### Band gap, ionisation energy and electron affinity of films that contain tellurium

Listed here are 17 films that contain tellurium together with their band gap, ionisation energy and electron affinity, each value having been calculated at the LDA level in SIESTA 5.4.2. Before the calculations, the structures were relaxed with PBE.

\begin{tabular}{lrrrrr}
\hline
crystal & crystal structure & film & band gap (eV) & ionisation energy (eV) & electron affinity (eV) \\
\hline
HgTe(10-10) & P3\_221 & 6.9 Å & 0.83 & 4.968 & 4.135 \\
InAuTe2(11-20) & P3m1 & 9.3 Å & 0.86 & 5.142 & 4.286 \\
Pb6Te2SeS3(110) & P2/m & 11.5 Å & 0.45 & 4.777 & 4.327 \\
SnPbTeSe(11-20) & R3m & 6.7 Å & 0.51 & 4.692 & 4.178 \\
ZnHg2Te2Se(100) & I-4m2 & 9.0 Å & 0.85 & 5.378 & 4.532 \\
Zn5TeSe4(100) & I-4m2 & 6.2 Å & 1.70 & 5.495 & 3.797 \\
MgCd2Te3(11-20) & P3m1 & 4.7 Å & 2.33 & 5.811 & 3.480 \\
Zn2TeSe(11-20) & – & 8 Å, Te at the surface & 2.25 & 5.819 & 3.571 \\
ZnTe(11-20) & wurtzite & 6.5 Å & 2.26 & 5.717 & 3.461 \\
ZnCd4Te5(100) & Imm2 & 4.6 Å & 2.17 & 5.573 & 3.408 \\
Cd2HgTe2Se(010) & Imm2 & 6.9 Å & 1.16 & 5.366 & 4.204 \\
MgCd3HgTe5(100) & Imm2 & 4.7 Å & 1.89 & 5.548 & 3.656 \\
Zn3Cd3TeSe3S2(10-10) & P31m & 18.9 Å & 1.26 & 5.728 & 4.467 \\
Zn2Hg3Te3Se2(11-20) & R3m & 8.9 Å & 1.10 & 5.403 & 4.300 \\
Mg4Te3Se(010) & Cm & 11.3 Å & 2.44 & 6.025 & 3.580 \\
PtTeSe(11-20) & P3m1 & 3.9 Å & 0.57 & 5.021 & 4.452 \\
Rb2TeCl6(111) & Fm-3m & 18.3 Å & 2.57 & 6.266 & 3.697 \\
\hline
\end{tabular}

As a rule, those crystals whose electron affinity is larger have a band gap that is smaller. Not every pair follows the trend. Zn3Cd3TeSe3S2(10-10), whose electron affinity is larger than that of SnPbTeSe(11-20) (4.467 eV versus 4.178 eV), has a band gap of 1.26 eV, which is larger than the 0.51 eV found for SnPbTeSe(11-20). Among the crystals in the table, ZnHg2Te2Se(100) has the largest electron affinity, at 4.532 eV, while ZnCd4Te5(100) has the smallest, at 3.408 eV.